For 14 sheets that contain aluminium we now have electron affinity and mean nearest-neighbour distance, calculated at the PBE level in GPAW 26.7.0. They are all in the table.

| crystal | electron affinity (eV) | mean nearest-neighbour distance (Å) |
|---|---|---|
| AlBSb2 | 4.2 | 2.27 |
| AlGaIn2Te2Se2 | 4.5 | 2.64 |
| AlGa2Se2S | 3.8 | 2.41 |
| AlSb | 4.4 | 2.57 |
| Al2Ge2S5 | 5.3 | 2.52 |
| AlCuI4 | 4.2 | 2.78 |
| AlAs | 4.0 | 2.37 |
| AlBAs2 | 3.8 | 2.07 |
| AlBN2 | 2.0 | 1.54 |
| AlGaSeS | 3.8 | 2.39 |
| AlP | 3.1 | 2.28 |
| AlBP2 | 3.6 | 1.97 |
| AlGa5Te5Se | 3.8 | 2.56 |
| AlSe | 3.8 | 2.47 |

The electron affinity of Al2Ge2S5 is largest in the table at 5.3 eV, while that of AlBN2 is smallest at 2.0 eV. On the whole, crystals with a larger mean nearest-neighbour distance also have a larger electron affinity, though not every pair follows this. AlGa5Te5Se and AlBSb2 don't fit this. The mean nearest-neighbour distance of AlGa5Te5Se is larger (2.56 Å vs. 2.27 Å), but its electron affinity of 3.8 eV is smaller than the 4.2 eV of AlBSb2. For Al2Ge2S5 and AlGa5Te5Se the mean nearest-neighbour distance is close, 2.52 Å against 2.56 Å. The electron affinity is not: 5.3 eV against 3.8 eV. The 4 crystals that contain boron have a mean electron affinity of 3.4 eV. For the others the mean is 4.1 eV.